For 10 crystals of space group P-62m that contain phosphorus, formation energy and lattice parameter a were calculated with MACE-MPA-0 in MACE 0.3.16 and are given in the table.

```json
[
  {"crystal": "BaLiP", "formation energy (eV/atom)": -0.838, "a (Å)": 7.63},
  {"crystal": "MnAuP", "formation energy (eV/atom)": 0.057, "a (Å)": 6.94},
  {"crystal": "MnAgP", "formation energy (eV/atom)": 0.106, "a (Å)": 6.78},
  {"crystal": "NiMoP", "formation energy (eV/atom)": -0.326, "a (Å)": 6.49},
  {"crystal": "TiOsP", "formation energy (eV/atom)": -0.858, "a (Å)": 6.24},
  {"crystal": "MnCuP", "formation energy (eV/atom)": -0.182, "a (Å)": 6.01},
  {"crystal": "Nb6As5P", "formation energy (eV/atom)": -0.727, "a (Å)": 5.92},
  {"crystal": "Ta6As5P", "formation energy (eV/atom)": -0.552, "a (Å)": 5.85},
  {"crystal": "FeNiP", "formation energy (eV/atom)": -0.475, "a (Å)": 5.76},
  {"crystal": "Mo6As5P", "formation energy (eV/atom)": -0.278, "a (Å)": 5.75}
]
```

The lattice parameter a and the formation energy did not follow each other in any clear way here.